**A look at density of states near the Fermi level, minimum optical phonon frequency, maximum zone-centre phonon frequency without LO shift and lattice parameter a across crystals with the cubic Laves structure**

Below you'll find the density of states near the Fermi level, minimum optical phonon frequency, maximum zone-centre phonon frequency without LO shift and lattice parameter a of 11 crystals with the cubic Laves structure. Everything was calculated in VASP at the PBEsol level.

```
crystal  DOS within 0.2 eV of the Fermi level (states/eV per atom)  min. optical phonon at Γ (cm⁻¹)  max. phonon at Γ, no LO shift (cm⁻¹)   a (Å)
HfV2                                                           2.1                              -37                                 272.1  7.2151
ZrTa2                                                          1.9                               51                                 227.5  7.7861
ZrV2                                                           1.9                              130                                 259.3  7.2567
ZrNb2                                                          1.8                              107                                 287.3  7.7645
TaCo2                                                          1.4                              -64                                 373.8  6.6380
ScSn2                                                          1.2                              -66                                 214.9  8.4561
HfHg2                                                          1.1                              -64                                 219.2  7.9426
ZrNi2                                                          1.0                               98                                 339.3  6.8718
ThNi2                                                          1.0                               92                                 248.1  7.2195
YRh2                                                           0.6                               70                                 273.1  7.4409
CaGa2                                                          0.5                               96                                 227.0  7.8243
```

Crystals with a higher maximum zone-centre phonon frequency without LO shift mostly have a smaller lattice parameter a. ZrNb2 and ThNi2 don't follow the trend. The maximum zone-centre phonon frequency without LO shift of ZrNb2 is 287.3 cm⁻¹, that of ThNi2 248.1 cm⁻¹, yet ZrNb2 has the larger lattice parameter a: 7.7645 Å against 7.2195 Å. The range of lattice parameter a runs from 6.6380 Å for TaCo2 up to 8.4561 Å for ScSn2.

The convention in the table is simple: imaginary frequencies are shown as negative values. One of those is enough to say the structure isn't stable in this arrangement.